# Poisson's ratio, volume per atom and longitudinal speed of sound for a set of crystals that contain cobalt

Please find below the Poisson's ratio, volume per atom and longitudinal speed of sound of 14 crystals that contain cobalt, which I calculated with PET-OMat-S in UPET.

```
crystal	Poisson's ratio	volume per atom (Å³)	longitudinal speed of sound (km/s)
AlCoCu (Pmmm)	0.2974	14.2	5.84
TiVCo4Sn2 (P4/mmm)	0.2750	13.9	5.75
Co2Ag (CdI2 type)	0.3235	13.3	4.81
CoNi3Si2Ge2 (Pm)	0.3177	12.8	5.86
Co3Au (Cu3Au type)	0.2916	12.7	4.92
TiNb3Co8 (P3m1)	0.2966	12.6	5.98
CoNiRu (I4mm)	0.2517	11.8	5.72
Co2PtO4 (Imma)	0.3421	11.5	4.96
TiCo6W (P4/mmm)	0.2540	11.5	5.95
CoCu (NiAs type)	0.3239	11.3	5.39
Fe2Co5 (C2/m)	0.3398	11.1	5.46
MnCoPt2B2 (Cm)	0.3718	11.0	4.03
FeCo3Ni (R3m)	0.3047	11.0	5.57
Mn3FeCo4B4 (Amm2)	0.2469	8.8	6.92
```

The highest Poisson's ratio belongs to MnCoPt2B2 (0.3718), and the lowest Poisson's ratio to Mn3FeCo4B4 (0.2469). Crystals with a higher Poisson's ratio tend, on the whole, to have a lower longitudinal speed of sound.

For CoNi3Si2Ge2 and Co3Au the tendency is reversed. The Poisson's ratio is 0.3177 for CoNi3Si2Ge2 and 0.2916 for Co3Au, while the longitudinal speed of sound is 5.86 km/s and 4.92 km/s, so that the longitudinal speed of sound of CoNi3Si2Ge2 is higher despite its higher Poisson's ratio. The Poisson's ratio is 0.2517 for CoNiRu and 0.2469 for Mn3FeCo4B4, practically the same. The longitudinal speed of sound, by contrast, is 5.72 km/s and 6.92 km/s respectively. Of the crystals in the table, 3 contain titanium. Their mean Poisson's ratio is 0.2752, while that of the others is 0.3101. The calculations do not establish that all of these crystals can be made. Some of them have so far been described only on paper.